Crystals that contain fluorine, band gap and effective electron mass

Below are band gap and effective electron mass for 6 crystals that contain fluorine. The values were computed with PBEsol+D3(BJ), using GPAW. Before these calculations, all structures had been relaxed with PBEsol.

| crystal | structure | band gap (eV) | electron mass (mₑ) |
|---|---|---|---|
| ZnF2 | rutile | 3.37 | 0.4 |
| BaIF | P4/nmm | 3.77 | 0.5 |
| NaMgF3 | Cmcm | 6.74 | 0.5 |
| NaLiMg2F6 | Amm2 | 6.92 | 0.6 |
| LiMgF3 | Cmcm | 7.21 | 0.6 |
| Li6MgF8 | Fm-3m | 8.40 | 0.7 |

- The table shows a tendency toward a larger effective electron mass in crystals with a larger band gap.
- Effective electron mass ranges from 0.4 mₑ for ZnF2 to 0.7 mₑ for Li6MgF8.
- Of the crystals listed, 3 contain lithium. Their mean effective electron mass is 0.6 mₑ, against 0.5 mₑ for the others.